Distance to the site's neighbours and change in volume per atom of point defects in crystals that contain germanium

For 9 point defects in crystals that contain germanium, distance to the site's neighbours and change in volume per atom were calculated with PET-OMAD-S+D3(BJ) using UPET. The results are tabulated below.

\begin{tabular}{lrrrr}
\hline
crystal & crystal structure & defect & mean distance to neighbours (Å) & change in volume (\%) \\
\hline
GeO2 & P4\_2/mnm & 12.5\% F, −1.6\% biaxial strain in the (001) plane & 2.04 & 4.1 \\
MgGeP2 & I-42d & Bi-doped, cell of 32 atoms & 2.60 & 2.4 \\
SiGe7 & Pmn2\_1 & Sb-doped, cell of 32 atoms & 2.61 & 2.2 \\
ZnGeSb2 & I-42d & Cd-doped, cell of 32 atoms & 2.71 & 1.3 \\
GeSn3O8 & Cmmm & In-doped, cell of 24 atoms & 2.12 & 1.2 \\
GeC & P3m1 & Ga-doped, cell of 30 atoms & 2.01 & 0.5 \\
Si7Ge2C3 & Cm & As-doped, cell of 36 atoms & 2.35 & 0.2 \\
Ge5Sn3 & P3m1 & In-doped, cell of 32 atoms & 2.57 & -0.1 \\
ZnCu2GeS4 & Pmn2\_1 & Si-doped, cell of 32 atoms & 2.14 & -0.9 \\
\hline
\end{tabular}

No clear link between the distance to the site's neighbours and the change in volume per atom appears here. The change in volume per atom ranges from -0.9 % for Si-doped ZnCu2GeS4 to 4.1 % for GeO2 with 12.5% F.